Defect formation energy and maximum gap near the Fermi level of copper interstitials

This table holds 15 copper interstitials. The defect formation energy and maximum gap near the Fermi level shown for each were calculated with PBEsol in Quantum ESPRESSO.

```
crystal    crystal structure                                                                       defect  defect formation energy (eV)  max. gap near the Fermi level (eV)
HfC              zinc blende                                            Cu interstitial, cell of 33 atoms                          −0.9                                 0.3
Cd2AsP3                   C2                                            Cu interstitial, cell of 25 atoms                           0.9                                 0.3
Sc2GaInO6              P-3m1                                            Cu interstitial, cell of 31 atoms                           1.7                                 0.8
YAgO2               P6_3/mmc                                            Cu interstitial, cell of 33 atoms                           2.1                                 1.8
MnH4Cl2O2               C2/m                                            Cu interstitial, cell of 37 atoms                           2.9                                 1.4
CuScO2                  R-3m                                            Cu interstitial, cell of 29 atoms                           3.0                                 1.7
Zr3Si3N8                  R3                                            Cu interstitial, cell of 29 atoms                           3.1                                 2.2
Ge3N4                   P31c                                            Cu interstitial, cell of 29 atoms                           3.1                                 1.2
InAlN2                 I-42d                                            Cu interstitial, cell of 33 atoms                           3.8                                 0.6
Si2GeN4               P2_1/m                                            Cu interstitial, cell of 29 atoms                           3.9                                 1.9
Mg3ZnO4                 Pmm2  Cu interstitial, +0.75% biaxial strain in the (010) plane, cell of 33 atoms                           4.3                                 1.2
ZrHfO4                    Pc                                            Cu interstitial, cell of 25 atoms                           4.4                                 2.7
MgO                 wurtzite                                            Cu interstitial, cell of 37 atoms                           5.3                                 2.1
SiC                   P6_3mc                                            Cu interstitial, cell of 33 atoms                           5.7                                 2.0
AlGa5N6                   Cm                                            Cu interstitial, cell of 37 atoms                           5.9                                 1.9
```

On the whole, maximum gap near the Fermi level rises with defect formation energy in this table, though not in every case. Among the exceptions I count the Cu interstitial in InAlN2 and the Cu interstitial in YAgO2. Here the crystal with the higher defect formation energy, the Cu interstitial in InAlN2 (3.8 eV against 2.1 eV), has the smaller maximum gap near the Fermi level (0.6 eV against 1.8 eV). Of all entries, the Cu interstitial in AlGa5N6 has the highest defect formation energy, at 5.9 eV, and the Cu interstitial in HfC the lowest, at −0.9 eV. The defect energies are for neutral defects, with atoms exchanged with the pure elements.